Surface energy and density of states near the Fermi level for a set of films with (010) faces

For each of 11 films with (010) faces, the table shows the surface energy and density of states near the Fermi level. These figures were computed with PBE, using VASP.

| crystal | crystal structure | film | surface energy (J/m²) | DOS within 0.2 eV of the Fermi level (states/eV per atom) |
|---|---|---|---|---|
| PdSe2(010) | Pa-3 | 6.3 Å | 0.2 | 0.2 |
| HfVSi4(010) | Amm2 | 8.9 Å | 1.6 | 0.5 |
| ZrTa2C3(010) | Pmmn | 6.8 Å | 1.4 | 0.3 |
| CoNiSi2(010) | Pmc2_1 | 17.5 Å | 2.9 | 0.4 |
| TiCrO4(010) | Cmmm | 13.0 Å | 0.4 | 0.3 |
| MoP2(010) | Cmc2_1 | 11.2 Å | 1.3 | 0.3 |
| W2SiGe3(010) | Amm2 | 4.7 Å | 1.6 | 0.6 |
| WSiGe(010) | Pmmn | 12.1 Å | 1.9 | 0.7 |
| Hf2TiCN2(010) | Imm2 | 4.5 Å | 1.6 | 0.5 |
| Ta2WCN2(010) | Amm2 | 4.6 Å | 3.2 | 1.0 |
| Al3CoNi2(010) | Cmmm | 6.1 Å | 1.6 | 0.5 |

Where the surface energy is higher, the density of states near the Fermi level is mostly higher too. CoNiSi2(010) and W2SiGe3(010) go against this. Although CoNiSi2(010) has the higher surface energy of the two (2.9 J/m² and 1.6 J/m²), its density of states near the Fermi level of 0.4 states/eV per atom is lower than the 0.6 states/eV per atom of W2SiGe3(010). The surface energy is highest for Ta2WCN2(010), at 3.2 J/m², and lowest for PdSe2(010), at 0.2 J/m².